**Calculated values of density and volume per atom for crystals that contain cadmium**

This table collects our SevenNet-l3i5 results for the density and volume per atom of 8 crystals that contain cadmium. We run all calculations in SevenNet 0.13.0.

```
crystal,density (g/cm³),volume per atom (Å³)
V2CdP4O14 (P-1),3.533,12.58
MgCd3Sn2O8 (Pm),6.756,12.76
Zn4CdCuO6 (Cm),5.660,13.04
Sr3CdFe2O6 (C2/m),5.443,14.82
RbCd2BO3F2 (R32),3.483,21.56
Sr2Cd5Pt5 (P-6m2),10.797,21.95
ZnCdSi2As4 (I-4),4.701,23.56
MnCdS2 (Pmn2_1),3.979,24.15
```

RbCd2BO3F2 gives the lowest density we find in this table, 3.483 g/cm³, while Sr2Cd5Pt5 gives the highest density, 10.797 g/cm³. We find no clear link between density and volume per atom here.

The density follows from the mean atomic mass in u divided by the volume per atom in Å³, times 1.6605 for a result in g/cm³. A close match in density (3.533 g/cm³ for V2CdP4O14, 3.483 g/cm³ for RbCd2BO3F2) does not carry over to the volume per atom, which is 12.58 Å³ for V2CdP4O14 and 21.56 Å³ for RbCd2BO3F2.